The numbers in this table are calculated, not measured: net spin moments per atom for 11 crystals that contain tellurium, from PBEsol runs in Quantum ESPRESSO. The crystal structures were relaxed beforehand with PBE. The mean atomic mass is not a calculated result. It follows directly from the formula.

| crystal | structure | net moment per atom (μB) | mean atomic mass (u) |
|---|---|---|---|
| Cr2TeSe | P-3m1 | 1.93 | 77.6 |
| MgMnTe2 | R3m | 1.25 | 83.6 |
| MnCrTe2 | R3m | 2.25 | 90.5 |
| Mn2FeTe3 | R32 | 1.63 | 91.4 |
| CrNiTe2 | R3m | 0.70 | 91.5 |
| Mn2ZnTe4 | spinel | 1.11 | 98.0 |
| Co3Te4 | Fd-3m | 0.00 | 98.2 |
| Mn2CdTe3 | P-6m2 | 0.00 | 100.8 |
| CrCdTe2 | R3m | 1.00 | 104.9 |
| MnCdTe2 | R3m | 1.25 | 105.6 |
| CsFeTe2 | C2/c | 0.00 | 111.0 |

- On the whole, crystals with a higher mean atomic mass have a smaller net spin moment per atom, though not every pair follows this.
- MnCdTe2 and CrNiTe2 don't fit this. The mean atomic mass of MnCdTe2 is higher (105.6 u vs. 91.5 u), but its net spin moment per atom of 1.25 μB is larger than the 0.70 μB of CrNiTe2.
- On average, the net spin moment per atom is 1.47 μB for the 4 crystals that contain chromium and 0.75 μB for the others.